Crystals that contain sulfur, calculated band gaps

Below are band gaps of 8 crystals that contain sulfur. We calculated them with SIESTA at the RPBE level. The geometries come from an earlier relaxation with PBEsol. Mean atomic masses were not calculated. They were taken from the formulas.

| crystal | band gap (eV) | mean atomic mass (u) |
|---|---|---|
| Pb4TeSe2S (C2/m) | 0.54 | 143.3 |
| TaMoCS (P3m1) | 0.00 | 80.2 |
| Lu2Y2S3O3 (Pm) | 2.22 | 67.2 |
| TaNbS5 (Amm2) | 0.00 | 62.0 |
| Ba2Co2S2OF2 (I4/mmm) | 0.00 | 56.7 |
| TaNbAl2S8 (C2) | 1.48 | 48.7 |
| Mg5TeS4 (R-3m) | 0.18 | 37.7 |
| Na2VCS (P-6m2) | 0.00 | 28.2 |

Knowing the mean atomic mass tells little about the band gap here.

Whether each of these crystals can be made is an open question here. These calculations do not answer it. Some have never been made.